## The volume per atom, density and formation energy of crystals of space group Amm2 that contain antimony from calculation

For 13 crystals of space group Amm2 that contain antimony, the volume per atom, density and formation energy were computed at the PBEsol level with VASP. The values are given in the table.

```
crystal,volume per atom (Å³),density (g/cm³),formation energy (eV/atom)
Al4Sb3As,27.7,4.113,-0.164
AlGa3Sb2As2,25.7,5.090,-0.195
AlGa3Sb4,28.7,5.223,-0.109
Al2Ga2In4Sb3As5,27.7,5.226,-0.179
Ga4Sb3P,26.3,5.328,-0.134
Y3Sc3FeSb2,23.5,5.514,-0.619
Ga4Sb3As,27.1,5.514,-0.143
Ga2In2Sb3As,30.0,5.605,-0.096
In4SbAs3,29.8,5.608,-0.145
In4Sb3As,33.0,5.654,-0.087
Cu6BiSbTe8,27.5,6.531,-0.019
SnPbSbCl,29.2,6.866,-0.262
La3Rh3Sn2Sb,22.2,9.005,-0.942
```

Of the crystals listed, La3Rh3Sn2Sb had the highest density (9.005 g/cm³) and Al4Sb3As the lowest (4.113 g/cm³). We found no systematic connection between the density and the volume per atom here. Density was obtained as the mean atomic mass divided by the volume per atom. With mass in u and volume in Å³, the quotient was multiplied by 1.6605 to give g/cm³. The volume per atom of Y3Sc3FeSb2 (23.5 Å³) and that of In4SbAs3 (29.8 Å³) differed clearly, although their density was nearly the same, at 5.514 g/cm³ and 5.608 g/cm³. For the 4 crystals that contain aluminium, the mean density came to 4.913 g/cm³. For the remaining crystals it came to 6.181 g/cm³. Replacing one element by the next heavier member of its group increased the density at each step: Al4Sb3As 4.113 g/cm³, Ga4Sb3As 5.514 g/cm³, In4Sb3As 5.654 g/cm³. These results did not indicate whether all listed crystals are accessible in practice, and some of them have been described only on paper.